### Crystals of space group P-6m2: calculated minimum optical phonon frequency and transverse speed of sound

The table below lists the minimum optical phonon frequency and transverse speed of sound of 20 crystals of space group P-6m2, calculated at the MACE-MPA-0 level with MACE.

```
crystal    min. optical phonon at Γ (cm⁻¹)  transverse speed of sound (km/s)
LiScO2                                 233                             3.830
ZrHfN2                                 149                             3.812
LiCo6B4                                134                             3.808
HfTaC2                                 129                             2.605
Co6WMo                                 120                             3.451
CoIrRu2                                113                             3.521
TiTaSi2                                111                             2.100
CuRu3                                  105                             3.312
Rh6WMo                                 104                             3.395
WMo3N4                                 103                             4.370
TaCo6W                                  94                             2.965
InNi6Sn                                 88                             2.595
Co3Cu                                   86                             2.921
AlGaMo4C2                               65                             3.353
Ni7Si4                                  63                             2.983
GaInBi2O6                               48                             2.384
Co4WMo3                                 40                             2.135
Al9Ni                                   25                             2.462
Y2Se2S                                 -51                             1.963
LuGaGe                                 -72                             1.897
```

Across the table, the transverse speed of sound generally follows the minimum optical phonon frequency: where the minimum optical phonon frequency is higher, the transverse speed of sound is usually higher too. Not all pairs follow the trend. For TiTaSi2, the minimum optical phonon frequency is higher than for Ni7Si4 (111 cm⁻¹ against 63 cm⁻¹), while the transverse speed of sound of TiTaSi2 (2.100 km/s) is lower than that of Ni7Si4 (2.983 km/s). With minimum optical phonon frequencies of 113 cm⁻¹ and 111 cm⁻¹, CoIrRu2 and TiTaSi2 are nearly alike in this respect, whereas their transverse speeds of sound, 3.521 km/s and 2.100 km/s, are clearly not. The 3 crystals that contain gallium have a mean minimum optical phonon frequency of 14 cm⁻¹, while the remaining ones average 97 cm⁻¹. In the phonon frequencies listed in this table, negative values denote imaginary frequencies, which indicate that the structure is not stable in this form.